Films with (0001) faces and their calculated surface energy and mean nearest-neighbour distance

All values of surface energy and mean nearest-neighbour distance in the table refer to 11 films with (0001) faces and were computed with MACE 0.3.16 at the MACE-MPA-0 level.

| crystal | crystal structure | film | surface energy (J/m²) | mean nearest-neighbour distance (Å) |
|---|---|---|---|---|
| MoSn2(0001) | P6_222 | 12.3 Å | 0.735 | 2.8214 |
| Ga2O3(0001) | R-3c | 9.0 Å | 0.978 | 1.8941 |
| In2O3(0001) | P3_121 | 9.8 Å | 1.248 | 2.0997 |
| Sr3CrN3(0001) | P6_3/m | 7.9 Å | 0.549 | 2.1313 |
| GeO2(0001) | P3_121 | 9.5 Å | 0.493 | 1.7566 |
| Rh3W(0001) | P6_3/mmc | 6.5 Å | 2.228 | 2.6703 |
| Ti2O3(0001) | R-3c | 4.6 Å | 1.241 | 1.8795 |
| MgNi4S6(0001) | R-3 | 5.3 Å | 0.981 | 2.2908 |
| Ag(0001) | P6_3/mmc | 7.2 Å | 0.697 | 2.9384 |
| CrSi2(0001) | P6_222 | 4.2 Å | 1.668 | 2.4503 |
| MoSiSn(0001) | P3_212 | 4.7 Å | 0.901 | 2.5760 |

Among the crystals in the table, Ag(0001) has the largest mean nearest-neighbour distance (2.9384 Å), whereas GeO2(0001) has the smallest (1.7566 Å). The data do not reveal a clear dependence of the surface energy on the mean nearest-neighbour distance. Although In2O3(0001) and Sr3CrN3(0001) have nearly the same mean nearest-neighbour distance (2.0997 Å and 2.1313 Å), their surface energies differ clearly, at 1.248 J/m² and 0.549 J/m².